# Calculated lattice parameter b, lattice parameter c, density and volume per atom of crystals of space group Pna2_1 that contain nitrogen

Calculations with PET-MAD-S 1.6, performed in UPET 0.3.1, provide the lattice parameter b, lattice parameter c, density and volume per atom of the 8 crystals of space group Pna2_1 that contain nitrogen shown below.

| crystal | b (Å) | c (Å) | density (g/cm³) | volume per atom (Å³) |
|---|---|---|---|---|
| ZnGeN2 | 6.42 | 5.1917 | 6.07 | 11.346 |
| InAlN2 | 6.65 | 5.3555 | 5.55 | 12.711 |
| ZnSiN2 | 6.26 | 5.0214 | 4.91 | 10.279 |
| MgGeN2 | 6.59 | 5.1829 | 4.41 | 11.760 |
| MgSiN2 | 6.45 | 4.9901 | 3.15 | 10.613 |
| ZnSnN2 | 6.74 | 5.4656 | 6.54 | 13.470 |
| BeSiN2 | 5.73 | 4.6724 | 3.25 | 8.311 |
| ScInN2 | 7.10 | 5.4791 | 5.20 | 14.988 |

At 6.54 g/cm³, ZnSnN2 has the highest density in the table, and MgSiN2, at 3.15 g/cm³, has the lowest. A higher density tends to go with a larger lattice parameter c, although the relation is not strict. The tendency does not hold for ZnGeN2 and ScInN2: ZnGeN2 has the higher density of the two, 6.07 g/cm³ against 5.20 g/cm³, but its lattice parameter c, 5.1917 Å, is smaller than that of ScInN2, 5.4791 Å. Along ZnSiN2 4.91 g/cm³, ZnGeN2 6.07 g/cm³, ZnSnN2 6.54 g/cm³, where a single element is exchanged for the one below it in the periodic table, every step brings an increase in density.